## Calculated density of states near the Fermi level and net spin moment per atom of films with (110) faces

Below are calculated values of the density of states near the Fermi level and net spin moment per atom for 13 films with (110) faces. The method is PBEsol, and the program is FLEUR. The structures used here come from an earlier relaxation with PBE.

| crystal | crystal structure | film | DOS within 0.2 eV of the Fermi level (states/eV per atom) | net moment per atom (μB) |
|---|---|---|---|---|
| Al2CoCu(110) | P4/mmm | 10.2 Å | 0.479 | 0.10 |
| MnZn2Cu(110) | P4/mmm | 7.7 Å | 0.620 | 0.81 |
| Al2CoNi(110) | P4/mmm | 4.1 Å | 0.797 | 0.00 |
| Fe2CoNi(110) | P4/mmm | 8.2 Å | 0.812 | 2.01 |
| FeCoPt2(110) | Pmmm | 8.8 Å | 0.992 | 1.41 |
| Al3Co5Pt2(110) | – | 10 Å, Pt at the surface | 1.029 | 0.47 |
| FeNi(110) | P4/mmm | 7.1 Å | 1.104 | 1.73 |
| Fe(110) | bcc | 10.0 Å | 1.188 | 2.40 |
| Co(110) | fcc | 6.2 Å | 1.244 | 1.73 |
| AlFe(110) | CsCl type | 6.1 Å | 1.298 | 0.82 |
| Ni5Pd2(110) | – | 9 Å, Pd at the surface | 1.652 | 0.59 |
| TiNb(110) | – | 9 Å, Ti at the surface | 1.814 | 0.41 |
| Ni(110) | – | 9 Å, Ni at the surface | 1.922 | 0.68 |

No clear link between the net spin moment per atom and the density of states near the Fermi level can be seen here.